The minimum direct gaps of crystals that contain lithium

This table covers 6 crystals that contain lithium. Their minimum direct gaps were obtained from calculations with PBEsol in GPAW. The geometries used here come from an earlier relaxation with PBE. The column for mean atomic mass reflects only the formula of each crystal, not any calculated property.

```
crystal,minimum direct gap (eV),mean atomic mass (u)
NaLiO (P6_3/mmc),2.74,15
NaLiCl2O8 (Amm2),5.75,19
Li2TiMoO6 (Pmm2),1.72,25
Li3InO2 (R-3m),1.26,28
SrLi2Nb2O7 (I4/mmm),1.95,33
Li2Cu2SnS4 (I-42m),0.30,43
```

As the minimum direct gap increases, the mean atomic mass tends to decrease. NaLiCl2O8 has a larger minimum direct gap than NaLiO (5.75 eV against 2.74 eV), yet its mean atomic mass is higher, at 19 u against 15 u. The minimum direct gap is largest for NaLiCl2O8, with 5.75 eV, and smallest for Li2Cu2SnS4, with 0.30 eV.